**Computed surface energy and mean nearest-neighbour distance for a set of films that contain silver**

Calculations with SevenNet-0 in SevenNet supply the surface energy and mean nearest-neighbour distance of the 13 films that contain silver gathered in the following table.

| crystal | crystal structure | film | surface energy (J/m²) | mean nearest-neighbour distance (Å) |
|---|---|---|---|---|
| Al5Cu4Ag(010) | Cm | 8.2 Å | 0.9 | 2.4990 |
| AgAu2(0001) | CdI2 type | 7.0 Å | 0.5 | 2.9243 |
| AlNiAg(110) | I4mm | 4.2 Å | 1.4 | 2.4672 |
| CdAg(110) | CsCl type | 11.7 Å | 0.6 | 2.9320 |
| CoAgSi4(11-20) | R-3m | 5.7 Å | 0.8 | 2.2932 |
| In2Ag(100) | I4/mcm | 10.2 Å | 0.4 | 2.9177 |
| In4NiAg(100) | I422 | 10.2 Å | 0.4 | 2.7038 |
| AgAu(11-20) | R-3m | 4.4 Å | 0.9 | 2.9135 |
| Al2CuAg(11-20) | P-6m2 | 7.1 Å | 0.8 | 2.5377 |
| SrAg2Si2(100) | I4/mmm | 6.6 Å | 0.7 | 2.6314 |
| BaAg2SnS4(010) | I222 | 3.6 Å | 0.2 | 2.4998 |
| Ag4GeCS6(010) | Cm | 5.9 Å | 0.1 | 2.1335 |
| Al5Ag2(11-20) | R-3m | 7.2 Å | 0.7 | 2.7427 |

In this table the surface energy and the mean nearest-neighbour distance show no clear relation. Averaged over the 4 crystals that contain aluminium, the surface energy comes to 0.9 J/m², while the others average 0.5 J/m². Between Ag4GeCS6(010) and AlNiAg(110) lies the full spread in surface energy, from 0.1 J/m² to 1.4 J/m².